This table holds calculated band gaps for 13 crystals of space group I-4m2. I ran the calculations in Elk 10.4.9 at the LDA level. All calculations start from structures that I relaxed earlier with PBE. Unlike the other columns, the mean atomic mass comes from the formula, not from the calculations.

| crystal | mean atomic mass (u) | band gap (eV) |
|---|---|---|
| Si5Ge3C2 | 38.2 | 0.00 |
| Al3Sb2P | 59.2 | 0.73 |
| Ga2InAsP2 | 65.2 | 0.31 |
| AlGa2As3 | 65.2 | 0.42 |
| Al3Sb2As | 66.6 | 0.75 |
| InSi | 71.5 | 0.00 |
| Al2Ga3Sb2As3 | 73.1 | 0.00 |
| GaIn2As3 | 87.4 | 0.00 |
| ZnCd2Se3 | 87.9 | 0.34 |
| Al3BiSb2 | 88.9 | 0.46 |
| Ga2InSb2As | 95.5 | 0.00 |
| GeSn | 95.7 | 0.00 |
| ZnCd2Te3 | 112.2 | 0.41 |

The 5 crystals that contain aluminium have a mean band gap of 0.47 eV, the others one of 0.13 eV. Knowing the band gap of a crystal in this table tells little about its mean atomic mass.